The table below lists distance to the site's neighbours and change in volume per atom for 7 cadmium-doped crystals that contain molybdenum, calculated with PBEsol in the unnamed code.

<table>
<tr><th>crystal</th><th>crystal structure</th><th>defect</th><th>mean distance to neighbours (Å)</th><th>change in volume (%)</th></tr>
<tr><td>Mo</td><td>bcc</td><td>Cd-doped, cell of 32 atoms</td><td>2.791</td><td>0.6</td></tr>
<tr><td>MgMnMo2N4</td><td>P-3m1</td><td>Cd-doped, cell of 32 atoms</td><td>2.278</td><td>1.9</td></tr>
<tr><td>Al8NiCuMo2</td><td>P4/mmm</td><td>Cd-doped, cell of 24 atoms</td><td>2.856</td><td>1.4</td></tr>
<tr><td>MoP2</td><td>Cmc2_1</td><td>Cd-doped, cell of 36 atoms</td><td>2.639</td><td>2.1</td></tr>
<tr><td>MoB4</td><td>Immm</td><td>Cd-doped, cell of 25 atoms</td><td>2.273</td><td>6.6</td></tr>
<tr><td>GaMo2C</td><td>P6_3/mmc</td><td>Cd-doped, cell of 32 atoms</td><td>2.936</td><td>0.9</td></tr>
<tr><td>MoP</td><td>WC type</td><td>Cd-doped, cell of 36 atoms</td><td>2.565</td><td>1.8</td></tr>
</table>

Distance to the site's neighbours and change in volume per atom run against each other here: a larger distance to the site's neighbours mostly comes with a smaller change in volume per atom. Cd-doped Al8NiCuMo2 and Cd-doped Mo do not fit the tendency. The distance to the site's neighbours of Cd-doped Al8NiCuMo2 is larger (2.856 Å against 2.791 Å), while its change in volume per atom is larger (1.4 % against 0.6 %). The largest distance to the site's neighbours in the table belongs to Cd-doped GaMo2C (2.936 Å), the smallest to Cd-doped MoB4 (2.273 Å).